Calculations with PBE in GPAW give the mean nearest-neighbour distance, electron affinity, ionisation energy and surface energy of 11 films that contain arsenic, collected in the table.

| crystal | crystal structure | film | mean nearest-neighbour distance (Å) | electron affinity (eV) | ionisation energy (eV) | surface energy (J/m²) |
|---|---|---|---|---|---|---|
| BaCd2As2(10-11) | P-3m1 | 7.1 Å | 2.81 | 2.980 | 3.7 | 0.30 |
| MgSnAs2(11-20) | R3m | 6.4 Å | 2.58 | 4.922 | 5.0 | 0.51 |
| InAs(001) | Pa-3 | 3.8 Å | 2.62 | 3.613 | 5.3 | 0.23 |
| GaB2As3(100) | Imm2 | 5.4 Å | 2.14 | 5.251 | 5.3 | 0.86 |
| BeGeAsP(11-20) | R3m | 3.8 Å | 2.20 | 4.381 | 5.6 | 0.58 |
| Al5AsP4(100) | I-4 | 17.6 Å | 2.37 | 4.559 | 5.1 | 1.45 |
| TlAs(110) | zinc blende | 11.2 Å | 2.73 | 4.558 | 4.6 | 0.31 |
| Ga2InBiAs2(11-20) | P3m1 | 4.3 Å | 2.55 | 3.738 | 5.0 | 0.24 |
| AlIn2As2P(11-20) | P3m1 | 8.4 Å | 2.51 | 3.949 | 5.2 | 0.54 |
| B2SbAs(11-20) | P3m1 | 3.6 Å | 2.03 | 4.271 | 5.2 | 0.79 |
| AlGa2As3(100) | I-4m2 | 8.1 Å | 2.47 | 3.983 | 5.1 | 0.61 |

In most cases, the surface energy is lower where the mean nearest-neighbour distance is larger. BaCd2As2(10-11) departs from this trend: its mean nearest-neighbour distance of 2.81 Å exceeds the 2.62 Å of InAs(001), yet its surface energy of 0.30 J/m² is higher than the 0.23 J/m² of InAs(001). The highest surface energy belongs to Al5AsP4(100) (1.45 J/m²), the lowest to InAs(001) (0.23 J/m²). A mean surface energy of 0.87 J/m² is found for the 3 crystals that contain aluminium, against 0.48 J/m² for all others.